Calculated layer spacing, band gap, energy above the bulk and mean nearest-neighbour distance for sheets that contain aluminium

In this exercise we look at 16 sheets that contain aluminium. Their layer spacing, band gap, energy above the bulk and mean nearest-neighbour distance were calculated with PBE+D3(BJ), using VASP 6.6.1, and are listed in the table.

```
crystal	form	layer spacing (Å)	band gap (eV)	energy above the bulk (J/m²)	mean nearest-neighbour distance (Å)
AlBiS3	2 layers	9.412	0.378	0.4	2.42
AlGaCl6	2 layers	5.919	3.862	0.2	2.34
Al2CuS4	2 layers	11.891	0.000	0.8	2.26
Al2PCl	2 layers	10.989	0.666	0.2	2.25
AlInTeSe2	2 layers	9.640	0.000	0.3	2.62
AlCl3	3 layers	5.877	5.258	0.2	2.33
Al2GaInSe6	2 layers	8.683	0.466	0.5	2.44
ScAlO3	3 layers	6.851	0.000	1.7	1.86
Al2In2Te3Se3	2 layers	9.818	0.000	0.3	2.60
AlGaO3	2 layers	6.958	0.000	1.0	1.84
Al2SbAs	3 layers	5.597	0.000	0.5	2.61
AlSb	3 layers	9.274	0.000	0.7	2.79
ZnAl2S4	2 layers	11.789	0.000	0.9	2.28
MnAlGaSe4	2 layers	12.804	0.000	0.4	2.44
AlPd4RuI2	2 layers	10.348	0.000	0.5	2.71
AlInS3	3 layers	8.926	0.992	0.3	2.40
```

The band gap and the mean nearest-neighbour distance show no clear relation in this table.